This table holds calculated formation energy and maximum zone-centre phonon frequency without LO shift for 15 crystals of space group P-3m1 that contain oxygen. The method was PBE, run in the unnamed plane-wave code.

```json
[
  {"crystal": "BaSr2MgSi2O8", "formation energy (eV/atom)": -2.976, "max. phonon at Γ, no LO shift (cm⁻¹)": 968.4},
  {"crystal": "Mg3ZrSn2O9", "formation energy (eV/atom)": -1.893, "max. phonon at Γ, no LO shift (cm⁻¹)": 889.3},
  {"crystal": "V2Au4O7", "formation energy (eV/atom)": -0.785, "max. phonon at Γ, no LO shift (cm⁻¹)": 881.2},
  {"crystal": "LaScAl2O6", "formation energy (eV/atom)": -3.068, "max. phonon at Γ, no LO shift (cm⁻¹)": 820.8},
  {"crystal": "Sr3MgNb2O9", "formation energy (eV/atom)": -2.920, "max. phonon at Γ, no LO shift (cm⁻¹)": 815.2},
  {"crystal": "MgNb2Pb3O9", "formation energy (eV/atom)": -2.074, "max. phonon at Γ, no LO shift (cm⁻¹)": 795.3},
  {"crystal": "BaSr2MgGe2O8", "formation energy (eV/atom)": -2.446, "max. phonon at Γ, no LO shift (cm⁻¹)": 793.5},
  {"crystal": "La2YAl3O9", "formation energy (eV/atom)": -3.229, "max. phonon at Γ, no LO shift (cm⁻¹)": 784.1},
  {"crystal": "AlGaCu2O4", "formation energy (eV/atom)": -1.663, "max. phonon at Γ, no LO shift (cm⁻¹)": 745.9},
  {"crystal": "BaSr2MgSn2O8", "formation energy (eV/atom)": -2.200, "max. phonon at Γ, no LO shift (cm⁻¹)": 738.5},
  {"crystal": "Ba3ZrSn2O9", "formation energy (eV/atom)": -2.559, "max. phonon at Γ, no LO shift (cm⁻¹)": 737.4},
  {"crystal": "ScAlCu2O4", "formation energy (eV/atom)": -2.139, "max. phonon at Γ, no LO shift (cm⁻¹)": 731.6},
  {"crystal": "LaGa2BiO6", "formation energy (eV/atom)": -1.982, "max. phonon at Γ, no LO shift (cm⁻¹)": 691.2},
  {"crystal": "ScAlIn2O4", "formation energy (eV/atom)": -2.230, "max. phonon at Γ, no LO shift (cm⁻¹)": 602.9},
  {"crystal": "NbSn2O6", "formation energy (eV/atom)": -1.716, "max. phonon at Γ, no LO shift (cm⁻¹)": 572.2}
]
```

Of all the crystals here, V2Au4O7 has the highest formation energy: −0.785 eV/atom. At the other end sits La2YAl3O9, with −3.229 eV/atom. Sorting by formation energy does not sort by maximum zone-centre phonon frequency without LO shift. In this set they seem unrelated. Down one group of the periodic table the formation energy climbs step by step: BaSr2MgSi2O8 −2.976 eV/atom, BaSr2MgGe2O8 −2.446 eV/atom, BaSr2MgSn2O8 −2.200 eV/atom. Split the table in two. The 3 crystals that contain lanthanum have a mean formation energy of −2.760 eV/atom. The others have a mean of −2.133 eV/atom.